The table lists change in volume per atom, maximum gap near the Fermi level and maximum atomic spin moment for 13 copper-doped crystals, calculated with PBEsol in VASP 6.6.1.

| crystal | crystal structure | defect | change in volume (%) | max. gap near the Fermi level (eV) | max. spin moment of an atom (μB) |
|---|---|---|---|---|---|
| Cs2Mg2I3Br3 | P-6m2 | Cu-doped, cell of 30 atoms | −1.0 | 2.8 | 0.349 |
| CdSnO3 | Pnma | Cu-doped, cell of 40 atoms | −0.6 | 0.3 | 0.574 |
| MgZn3O4 | P3m1 | Cu-doped, cell of 32 atoms | −0.2 | 0.5 | 0.580 |
| MgTiO3 | R-3 | Cu-doped, cell of 40 atoms | −0.2 | 2.1 | 0.598 |
| CdH2O2 | Cm | Cu-doped, cell of 30 atoms | −3.6 | 0.8 | 0.601 |
| Mg2ZnO3 | P-3m1 | Cu-doped, cell of 24 atoms | −0.3 | 1.9 | 0.604 |
| ZnCdSiGeO6 | R3 | Cu-doped, cell of 40 atoms | −1.8 | 1.7 | 0.606 |
| BeF2 | P6_222 | Cu-doped, cell of 27 atoms | −1.5 | 4.6 | 0.716 |
| MgF2 | P4_2/mnm | Cu-doped, cell of 24 atoms | 0.5 | 4.0 | 0.742 |
| HfO2 | P4_2/nmc | Cu-doped, cell of 24 atoms | −1.4 | 3.7 | 0.968 |
| NiCO3 | R-3c | Cu-doped, cell of 40 atoms | 0.5 | 0.9 | 1.516 |
| CrAgSe2 | R3m | Cu-doped, cell of 28 atoms | −1.3 | 0.2 | 2.936 |
| Rb2MnF4 | I4/mmm | Cu-doped, cell of 28 atoms | −1.1 | 1.9 | 4.479 |

The 3 crystals that contain cadmium have a mean change in volume per atom of −2.0 %, the remaining ones a mean of −0.6 %. A relation between change in volume per atom and maximum atomic spin moment cannot be made out from these values.